This table lists the bulk modulus, estimated Vickers hardness and band gap of 9 crystals that contain phosphorus. The values were calculated with r2SCAN+rVV10 in the unnamed plane-wave code.

```
crystal	structure	bulk modulus (GPa)	estimated Vickers hardness (GPa)	band gap (eV)
BP	zinc blende	171.5	26	1.377
GaAlP2	P-4m2	91.0	8	1.831
Al3As2P	Imm2	82.2	7	1.732
Al3As2P	P3m1	82.0	7	1.682
Al4As3P	Amm2	80.9	7	1.602
In3As2P	P3m1	63.7	5	0.374
In3As2P	Imm2	63.6	5	0.413
In4As3P	Amm2	62.7	5	0.323
In6SbAs2P3	P31m	61.6	4	0.306
```

When the estimated Vickers hardness is higher, the bulk modulus is usually higher too.